**Computed outward shift of the neighbours and maximum shift of a host atom: point defects in crystals that contain phosphorus**

We calculated the outward shift of the neighbours and maximum shift of a host atom for 8 point defects in crystals that contain phosphorus and collected the results in the table below. The method was PBE, and the program was the unnamed code.

```
crystal	crystal structure	defect	mean outward shift of neighbours (Å)	max. shift of a host atom (Å)
SrFe2P4O14	P-1	Fe-on-P antisite (site 2 of 2), cell of 42 atoms	0.144	0.51
AgP2	P2_1/c	P vacancy (5-fold site), cell of 23 atoms	0.119	0.40
In5AsP4	R3m	P vacancy (site 4 of 4), cell of 29 atoms	-0.234	0.35
AlGa4P5	Imm2	Ga vacancy (site 2 of 2), cell of 29 atoms	-0.106	0.16
NaSrIn3P4	P-43m	In-on-Na antisite, cell of 36 atoms	-0.119	0.14
Cd2Sn2AsP3	C2	As-on-Cd antisite, cell of 32 atoms	-0.044	0.11
ZnSiP2	I-42d	Zn vacancy, cell of 31 atoms	-0.087	0.10
NbCrW2P2	P4mm	W-on-Nb antisite, cell of 24 atoms	-0.011	0.03
```

In this set of crystals, the maximum shift of a host atom told us little about the outward shift of the neighbours. We saw no clear pattern between them.